## Computed mean nearest-neighbour distance and density of crystals of space group R-3m

MACE-MPA-0 calculations in MACE 0.3.16 gave the mean nearest-neighbour distance and density listed here for 11 crystals of space group R-3m. The mean atomic mass came from the formula, not from the calculations.

| crystal | mean nearest-neighbour distance (Å) | density (g/cm³) | mean atomic mass (u) |
|---|---|---|---|
| Li3NbFe3O8 | 2.074 | 4.184 | 27.3 |
| Li2NbCr3O8 | 2.011 | 4.198 | 27.9 |
| Sc3GaN4 | 2.202 | 4.914 | 32.6 |
| ScGaN2 | 2.180 | 5.594 | 35.7 |
| ZrGeO4 | 2.094 | 6.059 | 38.0 |
| ZnNiO2 | 2.138 | 6.560 | 39.0 |
| YGaN2 | 2.270 | 6.363 | 46.7 |
| ZnSn3S4 | 2.806 | 5.008 | 68.7 |
| Ta6NbC7 | 2.233 | 13.360 | 90.2 |
| HgPbSe2 | 2.966 | 8.737 | 141.4 |
| BaAu4Sb2 | 2.862 | 10.785 | 167.0 |

A tendency showed between mean nearest-neighbour distance and mean atomic mass: the two mostly rose together. Sc3GaN4 and ZrGeO4 did not fit the tendency. Sc3GaN4 had the larger mean nearest-neighbour distance, 2.202 Å against 2.094 Å, and still the lower mean atomic mass, 32.6 u against 38.0 u.